# Minimum direct gap, ionisation energy and electron affinity of films with (0001) faces

All values in the table are calculated results: the minimum direct gap, ionisation energy and electron affinity of 10 films with (0001) faces, obtained with PBEsol in the unnamed code.

| crystal | crystal structure | film | minimum direct gap (eV) | ionisation energy (eV) | electron affinity (eV) |
|---|---|---|---|---|---|
| LaOF(0001) | R-3m | 6.7 Å | 4.62 | 5.6 | 1.410 |
| Sc2O3(0001) | P-3m1 | 11.1 Å | 4.01 | 7.0 | 3.148 |
| GeO2(0001) | P3_221 | 19.0 Å | 3.51 | 8.3 | 4.995 |
| Si7S2O12(0001) | – | 13 Å, S at the surface | 2.93 | 7.1 | 4.210 |
| SnO2(0001) | P3_121 | 8.3 Å | 1.87 | 7.4 | 5.615 |
| MgNiO3(0001) | R-3 | 4.5 Å | 1.32 | 4.3 | 3.022 |
| Te(0001) | P3_221 | 6.0 Å | 0.97 | 5.4 | 4.906 |
| SiGe(0001) | R-3m | 19.2 Å, H-capped | 0.96 | 4.5 | 3.780 |
| Ge(0001) | P6_3/mmc | 6.6 Å, H-capped | 0.69 | 4.6 | 3.880 |
| GeSb2Te2Se2(0001) | R-3m | 13.0 Å | 0.59 | 4.2 | 3.836 |

LaOF(0001) comes out with the largest minimum direct gap in the table, 4.62 eV, while GeSb2Te2Se2(0001) has the smallest, 0.59 eV. Most of the time, the crystals whose minimum direct gap is larger are also the ones whose ionisation energy is higher.

LaOF(0001) and SnO2(0001) depart from this pattern. The minimum direct gap is larger for LaOF(0001) (4.62 eV) than for SnO2(0001) (1.87 eV), yet the ionisation energy of LaOF(0001), at 5.6 eV, is lower than the 7.4 eV found for SnO2(0001). For the 6 crystals in the table that contain oxygen, the mean minimum direct gap comes to 3.04 eV. For all the others it is 0.80 eV.